17 films that contain oxygen. Columns: electron affinity, minimum direct gap and ionisation energy. Values calculated with HSE06, run in VASP. Before the runs, all structures had been relaxed with PBE.

```
crystal,crystal structure,film,electron affinity (eV),minimum direct gap (eV),ionisation energy (eV)
TiSnO4(100),I-4m2,7.8 Å,4.1,4.51,8.2
HfTiO4(100),P-42_1m,9.5 Å,4.1,4.56,8.6
SrCO3(010),Pnma,10.3 Å,2.1,5.20,7.3
NaBiO2(001),C2/c,4.8 Å,2.1,3.48,5.6
LaBO3(010),P2_1/m,7.7 Å,2.0,5.30,7.3
SrZrO3(100),Pnma,8.8 Å,1.8,5.03,6.8
MgZnO2(11-20),R-3m,9.1 Å,3.3,2.57,5.9
ScAl3O6(10-10),P-3m1,5.4 Å,2.9,4.63,7.6
SiGeO4(001),P2_1/c,9.4 Å,4.1,4.37,8.5
SrCeO3(11-20),P3m1,7.7 Å,1.6,3.64,5.2
SiCO4(110),C222_1,9.0 Å,3.7,6.76,10.4
SnO2(100),Pbcn,9.6 Å,6.7,2.43,9.1
LaCuO2(11-20),R-3m,7.7 Å,1.3,3.52,4.8
Pb2ClOF(110),Cmme,5.3 Å,2.1,4.06,6.2
BiVO4(110),I4_1/amd,7.8 Å,5.0,3.46,8.4
YTaO4(100),I-4m2,4.0 Å,2.2,6.26,8.1
MgZn2CdO4(11-20),P3m1,8.4 Å,4.1,2.72,6.8
```

Range of electron affinity: from 1.3 eV for LaCuO2(11-20) to 6.7 eV for SnO2(100). In most rows a higher ionisation energy goes with a larger electron affinity. Counterexample: ionisation energy of LaBO3(010) is higher than that of MgZnO2(11-20) (7.3 eV, 5.9 eV), yet the electron affinity of LaBO3(010) is smaller (2.0 eV, 3.3 eV). YTaO4(100) against MgZn2CdO4(11-20) is a further case. The ionisation energy of YTaO4(100) is higher (8.1 eV against 6.8 eV), while its electron affinity, at 2.2 eV, is smaller than the 4.1 eV found for MgZn2CdO4(11-20). 3 crystals contain strontium. Their mean electron affinity is 1.8 eV, against 3.4 eV for the rest.